### Effective electron masses calculated for crystals that contain gallium

The following table contains calculated values of effective electron masses for 11 crystals that contain gallium. The calculations were carried out in GPAW with PBEsol. The crystal structures used here had been relaxed beforehand with a different method, PBE. The mean atomic mass is not calculated in the same way as the other columns. It is obtained from the formula alone.

| crystal | structure | electron mass (mₑ) | mean atomic mass (u) |
|---|---|---|---|
| AlGaInP3 | P3m1 | 0.11 | 50.74 |
| AlGa4P5 | I-4 | 0.33 | 46.07 |
| GaAlN2 | P3m1 | 0.23 | 31.18 |
| ScGaO3 | C2/m | 0.42 | 32.54 |
| Al2GaN3 | P3m1 | 0.27 | 27.62 |
| Ga2O3 | R-3c | 0.20 | 37.49 |
| ScGa3O6 | R3 | 0.30 | 35.01 |
| Al2Ga3In3P8 | C2 | 0.11 | 53.46 |
| Y2GaN3 | P3m1 | 0.20 | 48.26 |
| Ga3InO6 | Cm | 0.17 | 42.00 |
| Al5GaSb6 | P3m1 | 0.06 | 77.93 |

As a rule, crystals with a higher mean atomic mass are seen to have a smaller effective electron mass, although there are exceptions. The trend does not hold everywhere. Compared with GaAlN2, AlGa4P5 has a higher mean atomic mass (46.07 u against 31.18 u), but its effective electron mass is larger (0.33 mₑ against 0.23 mₑ). The smallest effective electron mass in this set, 0.06 mₑ, belongs to Al5GaSb6, and the largest effective electron mass, 0.42 mₑ, belongs to ScGaO3.